# Results for sheets that contain bismuth: energy above the bulk and mean nearest-neighbour distance

Listed below are 7 sheets that contain bismuth together with their energy above the bulk and mean nearest-neighbour distance. Each value is the result of an r2SCAN+D3(BJ) calculation performed in VASP.

| crystal | form | energy above the bulk (J/m²) | mean nearest-neighbour distance (Å) |
|---|---|---|---|
| BiSb5Te9 | 2 layers | 0.318 | 3.0267 |
| Bi2Te2S | 2 layers | 0.311 | 3.0154 |
| Sc2BiSbTe6 | 2 layers | 0.484 | 2.9343 |
| Bi3Se4 | single layer | 0.302 | 2.8991 |
| GeSnBi4Se8 | 2 layers | 0.349 | 2.8169 |
| BiSb3Te2Se4 | 2 layers | 0.328 | 2.8157 |
| BiIO | 2 layers | 0.274 | 2.6863 |

No clear relation between the energy above the bulk and the mean nearest-neighbour distance can be seen in this table. For the 3 crystals that contain antimony, the energy above the bulk averages 0.377 J/m². The corresponding figure for the other crystals is 0.309 J/m².